The table below lists the ionisation energy and minimum direct gap of 6 films that contain tin, calculated with PBE in CP2K. The relaxation of the structures was carried out with LDA, before the calculations reported here.

\begin{tabular}{lrrrr}
\hline
crystal & crystal structure & film & ionisation energy (eV) & minimum direct gap (eV) \\
\hline
CdSnTe2(11-20) & R-3m & 4.3 Å & 4.8 & 1.327 \\
Si2GeSn(100) & Pmma & 8.0 Å, H-capped & 4.4 & 0.591 \\
MgSnO3(0001) & R-3 & 4.6 Å & 5.5 & 3.394 \\
MgSnSeS(11-20) & R3m & 7.8 Å & 4.8 & 1.438 \\
GeSn(10-10) & wurtzite & 7.4 Å, H-capped & 4.6 & 0.948 \\
MgSnTeS(11-20) & R3m & 6.1 Å & 4.8 & 1.708 \\
\hline
\end{tabular}

The minimum direct gap ranges from 0.591 eV for Si2GeSn(100) to 3.394 eV for MgSnO3(0001). The minimum direct gap and the ionisation energy broadly follow each other in this table: where one is larger, the other is mostly higher. The mean minimum direct gap is 2.180 eV among the 3 crystals that contain magnesium and 0.955 eV among all others.